# Maximum gap near the Fermi level and maximum atomic spin moment of point defects in crystals that contain gold

All values in the table are calculated. They cover the maximum gap near the Fermi level and maximum atomic spin moment of 8 point defects in crystals that contain gold and come from PBEsol runs in Quantum ESPRESSO.

```
crystal    crystal structure                                                                        defect  max. gap near the Fermi level (eV)  max. spin moment of an atom (μB)
CrAuS2                  R-3m                                              C interstitial, cell of 33 atoms                                 0.3                               2.5
V2CrAuO7                  C2                      O vacancy (next to 1 Au, 1 Cr and 1 V), cell of 32 atoms                                 0.5                               2.1
RbAuSe                  Cmcm  Au-on-Se antisite, +1.6% biaxial strain in the (100) plane, cell of 24 atoms                                 0.6                               0.1
LaAuO2                  R-3m                                                                        25% Ni                                 0.6                               0.8
CsAuTe                  Pmma           Sb-doped, −2.4% biaxial strain in the (001) plane, cell of 24 atoms                                 0.7                               0.2
V2AlAuO7                  C2                                                    Zr-doped, cell of 33 atoms                                 0.9                               0.3
Na3AuS2                 R-3c                                                                        25% As                                 1.6                               0.2
LiLa4AuO8               Cmmm                                                    Ba-doped, cell of 28 atoms                                 1.7                               0.1
```

Crystals with a larger maximum atomic spin moment tend to have a smaller maximum gap near the Fermi level. One exception is Zr-doped V2AlAuO7, whose maximum atomic spin moment of 0.3 μB is larger than the 0.1 μB of the Au-on-Se antisite in RbAuSe, whilst its maximum gap near the Fermi level, 0.9 eV, is larger than 0.6 eV.